### Crystals that contain caesium: density and volume per atom

Here are 12 crystals that contain caesium with their density and volume per atom. The values come from SevenNet-0+D3(BJ) calculations run in SevenNet. Mean atomic mass is listed for reference. It follows from the formula.

```
crystal	structure	density (g/cm³)	mean atomic mass (u)	volume per atom (Å³)
CsKCl2	R-3m	2.779	60.73	36.289
CsRb3H4	Pm-3m	2.894	49.17	28.207
Cs2AlInCl6	Fm-3m	3.356	62.03	30.689
CsBrF6	R-3	3.821	40.85	17.750
Cs2InAgCl6	Fm-3m	3.990	70.12	29.183
CsPbCl3	R3m	4.051	89.29	36.602
CsPbBr2Cl	P4/mmm	4.445	107.07	39.996
CsF	rock salt	4.579	75.95	27.545
CsGeI3	cubic perovskite	4.786	117.25	40.684
Cs2AgBiBr6	P4/mmm	4.856	106.21	36.316
CsPb2Cl5	I4/mcm	4.928	90.57	30.521
Cs2HgF4	I4/mmm	5.620	77.49	22.895
```

Of all the crystals here, CsKCl2 has the lowest density, 2.779 g/cm³, and Cs2HgF4 the highest, 5.620 g/cm³. On the whole, density goes up with mean atomic mass: where the mean atomic mass is higher, the density tends to be higher too. CsPbBr2Cl and Cs2HgF4 go against this. CsPbBr2Cl has the higher mean atomic mass of the two (107.07 u against 77.49 u), yet its density is lower: 4.445 g/cm³ against 5.620 g/cm³. CsPbBr2Cl comes out less dense than Cs2HgF4 despite its heavier atoms. This follows from the volume per atom: 39.996 Å³ for CsPbBr2Cl, 22.895 Å³ for Cs2HgF4. With density equal to mass over volume per atom, the extra room wins. CsKCl2 and CsBrF6 are another exception: CsKCl2 has the higher mean atomic mass (60.73 u against 40.85 u), yet its density is lower (2.779 g/cm³ against 3.821 g/cm³). CsKCl2 has the heavier atoms, yet it is the less dense of the two. The reason is the room they take up: a volume per atom of 36.289 Å³ against 17.750 Å³ for CsBrF6. Density is mean atomic mass over volume per atom, so the extra room more than offsets the extra mass.